## Table of Young's modulus and formation energy for crystals of space group Pmmm

Calculations with PET-OMat-S in UPET gave Young's modulus and formation energy for 14 crystals of space group Pmmm. The table collects the results. The column of mean atomic mass needs no calculation. The formula fixes it.

<table>
<tr><th>crystal</th><th>Young's modulus (GPa)</th><th>formation energy (eV/atom)</th><th>mean atomic mass (u)</th></tr>
<tr><td>TiCu2Mo</td><td>142.38</td><td>0.075</td><td>67.7</td></tr>
<tr><td>Fe2CoNi4Pd</td><td>222.27</td><td>-0.048</td><td>64.0</td></tr>
<tr><td>ZrTi2VSi4</td><td>127.10</td><td>-0.439</td><td>43.8</td></tr>
<tr><td>Ta3NbW4</td><td>191.06</td><td>-0.063</td><td>171.4</td></tr>
<tr><td>Zr5TiN6</td><td>330.16</td><td>-1.783</td><td>49.0</td></tr>
<tr><td>Zn6Ni5Au</td><td>147.95</td><td>-0.237</td><td>73.6</td></tr>
<tr><td>CoCu7</td><td>144.28</td><td>0.063</td><td>63.0</td></tr>
<tr><td>Y3Sc4GaN8</td><td>281.84</td><td>-1.569</td><td>39.3</td></tr>
<tr><td>FeNi2Pt3</td><td>215.82</td><td>-0.153</td><td>126.4</td></tr>
<tr><td>PtRu5</td><td>425.18</td><td>0.064</td><td>116.7</td></tr>
<tr><td>HfTiGa4</td><td>121.64</td><td>-0.290</td><td>84.2</td></tr>
<tr><td>ErHfC4</td><td>192.55</td><td>0.278</td><td>65.6</td></tr>
<tr><td>Ta3As5</td><td>139.21</td><td>-0.054</td><td>114.7</td></tr>
<tr><td>Zr2TiMoB8</td><td>492.30</td><td>-0.836</td><td>34.4</td></tr>
</table>

Of the crystals in the table, Zr2TiMoB8 has the highest Young's modulus, at 492.30 GPa. The lowest Young's modulus belongs to HfTiGa4, at 121.64 GPa. Across this table, knowing the Young's modulus of a crystal says little about its mean atomic mass.